Films with (001) faces: surface energy and density of states near the Fermi level

We calculated the surface energy and density of states near the Fermi level of 6 films with (001) faces with AM05, using SIESTA. The results are summarized in the table.

| crystal | crystal structure | film | surface energy (J/m²) | DOS within 0.2 eV of the Fermi level (states/eV per atom) |
|---|---|---|---|---|
| PdBiSb(001) | P-1 | 12.6 Å | 0.4 | 0.5 |
| BaPb(001) | Cmcm | 9.6 Å | 0.6 | 0.9 |
| CaBi2(001) | Cmcm | 11.3 Å | 0.6 | 0.6 |
| NiSi(001) | P2_13 | 11.3 Å | 1.3 | 0.4 |
| Hf3C2N(001) | I4/mmm | 6.9 Å | 2.1 | 0.2 |
| Fe(001) | bcc | 11.2 Å | 3.3 | 1.3 |

The density of states near the Fermi level ranges from 0.2 states/eV per atom for Hf3C2N(001) to 1.3 states/eV per atom for Fe(001). No clear trend links the surface energy to the density of states near the Fermi level in the data shown.